## Calculated refractive index and c-axis lattice thermal conductivity at 300 K of crystals that contain aluminium

We calculated the refractive index and c-axis lattice thermal conductivity at 300 K of 9 crystals that contain aluminium with r2SCAN, using the unnamed plane-wave code, and collected the results in the table below. Some of these crystals exist only on paper. Whether the others can all be made is not something these calculations show.

```
crystal             long-wavelength refractive index  c-axis lattice thermal conductivity at 300 K (W/(m K))
AlGa4N5 (I-4m2)                                  2.3                                                    78.4
Al3GaIn2N6 (P3m1)                                2.3                                                    26.7
AlGa4P5 (I-4m2)                                  3.0                                                    34.0
AlN (NiAs type)                                  2.2                                                    79.5
Zn2AlAgSe4 (I-42m)                               2.5                                                     3.2
Mg2AlAgSe4 (I-42m)                               2.2                                                     2.8
AlP (wurtzite)                                   2.7                                                    91.3
Al2GaIn2P5 (R3m)                                 2.9                                                    19.0
AlGa3InP5 (R3m)                                  3.0                                                    21.4
```

AlP has the highest c-axis lattice thermal conductivity at 300 K in the table, at 91.3 W/(m K). Mg2AlAgSe4 has the lowest c-axis lattice thermal conductivity at 300 K, at 2.8 W/(m K). The refractive index does not follow the c-axis lattice thermal conductivity at 300 K in any clear way. The 3 crystals that contain nitrogen have a mean c-axis lattice thermal conductivity at 300 K of 61.5 W/(m K), the rest one of 28.6 W/(m K).